The table below lists the effective hole mass and band gap of 8 crystals of space group C2/c, calculated with PBEsol in GPAW 26.7.0. The mean atomic mass listed in the table is not a result of the calculations but follows directly from the chemical formula.

```
crystal   hole mass (mₑ)  band gap (eV)  mean atomic mass (u)
SiGeO4               1.9          4.130                 27.45
SrC2N2O2             2.0          5.155                 24.52
Sc2AlN3              0.4          0.445                 26.49
NaSi                 0.6          1.097                 25.54
Nb2O5                3.4          2.570                 37.97
SiGe                 0.1          0.430                 50.36
Mg2Te3O8             1.4          3.357                 43.03
LuNbO4               1.7          3.511                 55.31
```

At the two ends of the range in band gap are SiGe, with 0.430 eV, and SrC2N2O2, with 5.155 eV. There is a general tendency for the effective hole mass to be larger in crystals with a larger band gap. Not every pair follows the trend, however. SiGeO4 has a larger band gap than Nb2O5, with 4.130 eV compared with 2.570 eV, but its effective hole mass of 1.9 mₑ is smaller than the 3.4 mₑ of Nb2O5. Averaged over the 5 crystals that contain oxygen, the band gap is 3.745 eV. For the others, the average is 0.657 eV.